I calculated the minimum direct gaps of 8 crystals that contain sulfur with LDA in Elk, and the table below lists the results. I used structures relaxed beforehand with r2SCAN. I took the mean atomic mass from the formula, not from the calculations.

| crystal | structure | mean atomic mass (u) | minimum direct gap (eV) |
|---|---|---|---|
| CuCSN | R3m | 30.41 | 2.31 |
| KMg2InS4 | I-42m | 41.35 | 2.13 |
| Sr2Cu2SeSF2 | P4mm | 56.42 | 1.24 |
| RbYS2 | R-3m | 59.62 | 2.79 |
| CdS | zinc blende | 72.23 | 0.81 |
| YAgTeS | Pmm2 | 89.11 | 0.59 |
| Sr2Au2SeSF2 | P4mm | 89.78 | 0.19 |
| PtS | P4_2/mmc | 113.57 | 0.33 |

I get the smallest minimum direct gap for Sr2Au2SeSF2 (0.19 eV) and the largest minimum direct gap for RbYS2 (2.79 eV). I see a tendency for the mean atomic mass to be lower where the minimum direct gap is larger. RbYS2 and KMg2InS4 do not fit the trend: minimum direct gap 2.79 eV against 2.13 eV, yet mean atomic mass 59.62 u against 41.35 u, so the mean atomic mass of RbYS2 is higher.